The following table holds formation energy, mean nearest-neighbour distance and density of 9 crystals that contain arsenic, as computed with SevenNet-l3i5 in SevenNet. The column of mean atomic mass comes from the chemical formula alone.

| crystal | structure | formation energy (eV/atom) | mean nearest-neighbour distance (Å) | mean atomic mass (u) | density (g/cm³) |
|---|---|---|---|---|---|
| InAuAs2 | P4/mmm | 0.2323 | 2.667 | 115.41 | 8.968 |
| NbMoAs2 | P-6m2 | -0.1682 | 2.628 | 84.67 | 8.108 |
| AlInAsP | I2_12_12_1 | -0.4121 | 2.471 | 61.92 | 4.117 |
| TaWMo2As4 | P-6m2 | 0.2682 | 2.452 | 107.05 | 8.670 |
| MnZnAs | P4/nmm | 0.0104 | 2.422 | 65.08 | 6.696 |
| CoNiAs2 | P-3m1 | -0.2923 | 2.418 | 66.87 | 7.854 |
| Ga7SbAs2P4 | Cm | -0.3413 | 2.414 | 63.11 | 4.617 |
| Al5AsP4 | Imm2 | -0.6174 | 2.384 | 33.37 | 2.605 |
| B4AsP3 | Amm2 | -0.3066 | 1.979 | 26.39 | 3.556 |

The table shows the density mostly following the formation energy: higher formation energy, higher density. TaWMo2As4 and InAuAs2 do not fit the tendency. With the higher formation energy (0.2682 eV/atom against 0.2323 eV/atom), TaWMo2As4 still has the lower density (8.670 g/cm³ against 8.968 g/cm³). Mean formation energy: -0.4194 eV/atom for the 4 crystals that contain phosphorus, 0.0101 eV/atom for all others. The formation energy spans from -0.6174 eV/atom for Al5AsP4 to 0.2682 eV/atom for TaWMo2As4.

Calculations of this kind leave open whether every crystal here can be made. Some of them exist only on paper.